The table that follows reports the longitudinal speed of sound, mean nearest-neighbour distance and elastic constant C33 of 9 crystals of space group R-3m, each calculated with SevenNet-0 in SevenNet.

| crystal | longitudinal speed of sound (km/s) | mean nearest-neighbour distance (Å) | C33 (GPa) |
|---|---|---|---|
| NaCrTe2 | 3.27 | 2.900 | 55.0 |
| KBiO2 | 3.91 | 2.544 | 93.8 |
| Y3InN4 | 5.92 | 2.426 | 243.2 |
| Ba2IN | 3.23 | 3.047 | 62.2 |
| NaN3 | 4.96 | 1.525 | 102.1 |
| Nb2Co3Mo | 5.71 | 2.588 | 295.2 |
| KSbO2 | 4.43 | 2.482 | 94.0 |
| K2Al2SO3 | 6.67 | 2.214 | 98.7 |
| KAsO2 | 5.94 | 2.330 | 126.4 |

The mean nearest-neighbour distance and the longitudinal speed of sound largely run against each other, so a larger mean nearest-neighbour distance mostly comes with a lower longitudinal speed of sound. Compare Y3InN4 with NaN3. The mean nearest-neighbour distance is larger for Y3InN4 (2.426 Å against 1.525 Å), but the longitudinal speed of sound of Y3InN4 is higher (5.92 km/s against 4.96 km/s).